Band gaps of crystals that contain sulfur

For 7 crystals that contain sulfur, I calculated band gaps with revPBE+D3 in SIESTA 5.4.2, and the table collects them. For the structures themselves, a prior relaxation with PBE+D3(BJ) was used. Mean atomic mass in the table comes from the formula, not from the calculations.

| crystal | mean atomic mass (u) | band gap (eV) |
|---|---|---|
| Ga8Se5S3 (Cm) | 65.55 | 1.234 |
| In2SeS (R3m) | 85.17 | 0.565 |
| Sn3Se2S4 (P-3m1) | 71.37 | 0.889 |
| Bi4SeS5 (Pm) | 107.52 | 0.542 |
| Sb4Te3S3 (Cm) | 96.60 | 0.300 |
| Ga2SeS (P3m1) | 62.62 | 1.302 |
| InS (R3m) | 73.44 | 0.870 |

In general, a larger band gap goes with a lower mean atomic mass in this table. An exception shows up with Bi4SeS5, whose band gap of 0.542 eV is larger than that of Sb4Te3S3 (0.300 eV). Its mean atomic mass, 107.52 u, is nonetheless higher than the 96.60 u of Sb4Te3S3. Of all entries, Ga2SeS shows the largest band gap, 1.302 eV, and Sb4Te3S3 the smallest, 0.300 eV.